Densities of states near the Fermi level of crystals that contain carbon

The table lists the densities of states near the Fermi level of 18 crystals that contain carbon, calculated with LDA (VWN) in FLEUR. The crystal structures were relaxed beforehand with PBE. The mean atomic mass is taken from the formula rather than from the calculations.

| crystal | structure | DOS within 0.2 eV of the Fermi level (states/eV per atom) | mean atomic mass (u) |
|---|---|---|---|
| Ti2AlC | P6_3/mmc | 0.350 | 33.7 |
| Si6SnC | R3m | 0.096 | 37.4 |
| TiNbCN | R3m | 0.355 | 41.7 |
| V4C | Pm-3m | 1.281 | 43.2 |
| Mn3GeC | Pm-3m | 0.695 | 49.9 |
| Nb3CN2 | Immm | 0.423 | 53.1 |
| MoC | WC type | 0.217 | 54.0 |
| TaNb3C4 | Cmmm | 0.349 | 63.5 |
| Li4Tl2SeC | R-3m | 0.269 | 65.9 |
| Ti2WMoCN | Imm2 | 0.819 | 66.9 |
| TaNb2C3 | P-3m1 | 0.345 | 67.1 |
| HfNb2CN2 | P-3m1 | 0.365 | 67.4 |
| TaNb3P3C | R3m | 0.553 | 70.6 |
| ZrHfC2 | P4/mmm | 0.145 | 73.4 |
| Hf2TiC3 | P-3m1 | 0.152 | 73.5 |
| NbWCN | R3m | 0.367 | 75.7 |
| Hf5C2N3 | C2/m | 0.234 | 95.8 |
| HfTaC2 | P4/mmm | 0.278 | 95.9 |

V4C has the highest density of states near the Fermi level, 1.281 states/eV per atom, while Si6SnC has the lowest, 0.096 states/eV per atom. Here the mean atomic mass shows no consistent relation to the density of states near the Fermi level. The density of states near the Fermi level hardly differs between Ti2AlC (0.350 states/eV per atom) and TaNb3C4 (0.349 states/eV per atom), while the mean atomic mass does: 33.7 u against 63.5 u.

These results do not establish that every listed crystal can be synthesized. Some are known only from calculations.